## Elemental crystals: Fermi velocity and density of states near the Fermi level

We calculated the Fermi velocity and density of states near the Fermi level of 18 elemental crystals. The method was r2SCAN, and the program was GPAW. The atomic positions and cells had been relaxed with PBE before these runs.

```
crystal        mean Fermi velocity (×10⁵ m/s)  DOS within 0.2 eV of the Fermi level (states/eV per atom)
Ti (P6/mmm)                               2.2                                                      0.799
Sc (hcp)                                  2.4                                                      1.900
Pd (hcp)                                  2.5                                                      2.321
Ti (bcc)                                  3.0                                                      2.213
Ni (fcc)                                  3.5                                                      1.257
Pt (hcp)                                  3.9                                                      1.777
Fe (fcc)                                  4.4                                                      0.743
Fe (bcc)                                  4.6                                                      0.698
Co (bcc)                                  4.9                                                      0.954
W (hcp)                                   5.1                                                      0.909
Nb (fcc)                                  5.2                                                      1.368
Ir (fcc)                                  7.8                                                      0.926
Bi (fcc)                                 12.6                                                      0.724
Sn (I4_1/amd)                            13.0                                                      0.464
Si (I4_1/amd)                            13.2                                                      0.332
Ge (I4_1/amd)                            13.9                                                      0.383
Ag (P6_3/mmc)                            14.3                                                      0.266
Zn (hcp)                                 14.9                                                      0.179
```

Crystals with a higher Fermi velocity mostly have a lower density of states near the Fermi level. There are exceptions. Compare Pt and Ti (P6/mmm): Fermi velocity 3.9 ×10⁵ m/s and 2.2 ×10⁵ m/s, density of states near the Fermi level 1.777 states/eV per atom and 0.799 states/eV per atom. Here the crystal with the higher Fermi velocity has the higher density of states near the Fermi level, against the trend. Of all crystals here, Zn has the highest Fermi velocity. Its value is 14.9 ×10⁵ m/s. The lowest Fermi velocity belongs to Ti (P6/mmm), with 2.2 ×10⁵ m/s.